We calculated the density of states near the Fermi level, mean nearest-neighbour distance and surface energy of 11 films with (11-20) faces with PBEsol, using SIESTA, and the results are given below.

| crystal | crystal structure | film | DOS within 0.2 eV of the Fermi level (states/eV per atom) | mean nearest-neighbour distance (Å) | surface energy (J/m²) |
|---|---|---|---|---|---|
| GaCuTe2(11-20) | R-3m | 6.0 Å | 0.76 | 2.68 | 0.6 |
| PtRh(11-20) | R-3m | 9.5 Å | 1.82 | 2.64 | 2.7 |
| NbP(11-20) | WC type | 11.5 Å | 0.50 | 2.50 | 2.7 |
| ZnCu(11-20) | R-3m | 3.9 Å | 0.42 | 2.49 | 2.0 |
| TaHgS2(11-20) | R-3m | 8.3 Å | 0.27 | 2.48 | 0.7 |
| NiCu(11-20) | R-3m | 3.8 Å | 1.00 | 2.38 | 2.8 |
| FeCoNi(11-20) | P3m1 | 6.1 Å | 1.20 | 2.36 | 3.1 |
| AlInSbN(11-20) | P3m1 | 9.7 Å | 0.12 | 2.13 | 0.3 |
| HfWN2(11-20) | P-6m2 | 5.5 Å | 0.19 | 2.11 | 1.1 |
| ZrTiN2(11-20) | P-6m2 | 6.2 Å | 0.57 | 2.04 | 2.9 |
| Li2F(11-20) | CdI2 type | 5.8 Å | 0.15 | 1.89 | 0.6 |

The lowest surface energy in the table belonged to AlInSbN(11-20) (0.3 J/m²), the highest to FeCoNi(11-20) (3.1 J/m²). Crystals with a higher density of states near the Fermi level mostly had a higher surface energy as well. One exception was GaCuTe2(11-20): its density of states near the Fermi level was higher than that of ZnCu(11-20) (0.76 states/eV per atom against 0.42 states/eV per atom), yet its surface energy was lower (0.6 J/m² against 2.0 J/m²). Another pair that did not follow the tendency was PtRh(11-20) and ZrTiN2(11-20). PtRh(11-20) had the higher density of states near the Fermi level (1.82 states/eV per atom versus 0.57 states/eV per atom), but its surface energy was lower, at 2.7 J/m² against 2.9 J/m².